Computed gap between filled and empty levels, defect formation energy and outward shift of the neighbours of selected point defects in crystals that contain lead

Using r2SCAN as implemented in the unnamed plane-wave code, the gap between filled and empty levels, defect formation energy and outward shift of the neighbours of 8 point defects in crystals that contain lead were calculated. The results are shown below.

```
crystal     crystal structure                                                    defect  gap between filled and empty levels (eV)  defect formation energy (eV)  mean outward shift of neighbours (Å)
K2Ge2Pb2O7                P-3                 O vacancy (2-fold site), cell of 25 atoms                                      3.35                          3.72                                 -0.46
HfTiPb2O6                Pmm2                       Hf-on-Ti antisite, cell of 40 atoms                                      2.82                         -0.95                                  0.09
Ti3PbO8                  Cmmm  O vacancy (next to 1 O, 1 Pb and 2 Ti), cell of 23 atoms                                      2.01                          1.39                                 -0.17
Ba2TiPbO6                P4mm                       Pb-on-Ba antisite, cell of 40 atoms                                      1.57                          4.41                                  0.01
Pb7TeSe5S                 R3m                Se vacancy (site 2 of 5), cell of 41 atoms                                      0.67                          2.56                                 -0.13
Mg2SnPbSe4               Pmm2                Se vacancy (site 3 of 4), cell of 31 atoms                                      0.33                          2.63                                 -0.05
SnPb3Se4                Pm-3m                              Sn vacancy, cell of 31 atoms                                      0.00                          1.27                                  0.21
PbSb2S3O3                  Cm                       Pb-on-Sb antisite, cell of 27 atoms                                      0.00                          2.20                                  0.19
```

Of all entries, the O vacancy in K2Ge2Pb2O7 has the smallest outward shift of the neighbours at -0.46 Å, and the Sn vacancy in SnPb3Se4 the largest at 0.21 Å. As a rule, though with some exceptions, the crystals with the larger gaps between filled and empty levels have the smaller outward shifts of the neighbours. For the Hf-on-Ti antisite in HfTiPb2O6 (gap between filled and empty levels 2.82 eV, outward shift of the neighbours 0.09 Å) and the Se vacancy in Pb7TeSe5S (gap between filled and empty levels 0.67 eV, outward shift of the neighbours -0.13 Å), the tendency fails: the larger gap between filled and empty levels belongs to the Hf-on-Ti antisite in HfTiPb2O6, yet its outward shift of the neighbours is larger.

The energies listed are for neutral defects, where atoms are exchanged with the pure elements.